## Computed defect formation energy and density of states near the Fermi level for point defects in crystals that contain aluminium

For 18 point defects in crystals that contain aluminium, the defect formation energy and density of states near the Fermi level come from calculations with r2SCAN in GPAW. The table collects them.

```
crystal	crystal structure	defect	defect formation energy (eV)	DOS within 0.4 eV of the Fermi level (states/eV per atom)
HfTaAlC	P-3m1	C vacancy (next to 6 Ta), cell of 31 atoms	3.1	0.40
HfAl2	P6_3/mmc	Al-on-Hf antisite, cell of 36 atoms	2.9	0.36
Ti2NbAl9	C2/m	Al vacancy (site 4 of 4), cell of 23 atoms	2.6	0.48
Ta3Al5	Pmmm	Al vacancy (site 1 of 4), cell of 31 atoms	2.1	0.45
Zr6Al2Fe	P-62m	Fe-on-Al antisite, cell of 27 atoms	1.9	1.05
AlIn2SbP2	P-3m1	Al vacancy, cell of 23 atoms	1.9	0.36
NaAlSi	P4/nmm	Al-on-Na antisite, cell of 24 atoms	1.8	0.18
TiAl3	Cmmm	Al-on-Ti antisite, cell of 36 atoms	1.5	0.50
CaAl2	cubic Laves	C interstitial, cell of 25 atoms	1.5	0.39
AlPt3	I4/mcm	Pt-on-Al antisite, cell of 32 atoms	1.0	0.71
MgAl2	Cmmm	B interstitial, cell of 37 atoms	1.0	0.36
Al3NiRh2	P-3m1	Ni-on-Rh antisite, cell of 36 atoms	0.8	0.51
AlRh3	P6_3/mmc	Al-on-Rh antisite, cell of 24 atoms	0.7	0.83
NbAl6W	C2/m	Al vacancy (next to 8 Al, 2 Nb and 2 W), cell of 23 atoms	0.7	0.17
Al4CuRu	P4/mmm	Cu-on-Ru antisite, cell of 24 atoms	0.3	0.41
ZrHfAl4C5	R3m	Hf-on-Al antisite (site 2 of 4), cell of 33 atoms	-0.4	0.10
Al3CuAg	P3m1	Cu-on-Ag antisite, cell of 30 atoms	-0.6	0.26
Ti3AlN4	P-43m	Ti-on-Al antisite, cell of 32 atoms	-1.6	0.45
```

The density of states near the Fermi level is highest for the Fe-on-Al antisite in Zr6Al2Fe (1.05 states/eV per atom) and lowest for the Hf-on-Al antisite in ZrHfAl4C5 (0.10 states/eV per atom). The data give no clear trend between the defect formation energy and the density of states near the Fermi level.